Crystals that contain gallium: band gap, shear modulus, elastic constant C44 and elastic constant C13

What follows is a table of 10 crystals that contain gallium. For each, the band gap, shear modulus, elastic constant C44 and elastic constant C13 come from calculations with PBE, carried out in CP2K.

| crystal | band gap (eV) | shear modulus (GPa) | C44 (GPa) | C13 (GPa) |
|---|---|---|---|---|
| Al2GaInN4 (P-4m2) | 1.6 | 91 | 124.08 | 128.77 |
| ScGaIn2O6 (P-6m2) | 1.6 | 65 | 72.60 | 101.46 |
| GaBiO3 (R32) | 1.4 | 47 | 36.15 | 99.37 |
| ScGaAu2S4 (P-3m1) | 0.8 | 21 | 9.15 | 51.52 |
| AlGa2AsP2 (I-4m2) | 1.2 | 46 | 59.50 | 51.29 |
| GaAuTe2 (R3m) | 0.0 | 12 | 12.15 | 27.12 |
| AlGaSbAs (P3m1) | 0.0 | 31 | 26.27 | 23.09 |
| GaInSbAs (R3m) | 0.0 | 26 | 22.91 | 22.63 |
| GaIn2Sb3 (P3m1) | 0.0 | 21 | 19.21 | 21.17 |
| AlGaBi2 (R3m) | 0.0 | 21 | 18.93 | 20.42 |

Crystals with a higher shear modulus tend to have a higher elastic constant C44 as well. Compare GaBiO3 and AlGa2AsP2: the shear modulus is higher for GaBiO3 (47 GPa, against 46 GPa), while the elastic constant C44 is lower (36.15 GPa, against 59.50 GPa). The elastic constant C44 ranges from 9.15 GPa for ScGaAu2S4 up to 124.08 GPa for Al2GaInN4. If we separate the 4 crystals that contain indium from the rest, the mean elastic constant C44 comes to 59.70 GPa for that group and 27.02 GPa for the others.

A calculation of this sort does not reveal whether all of these crystals can be synthesised. Several may exist only on paper.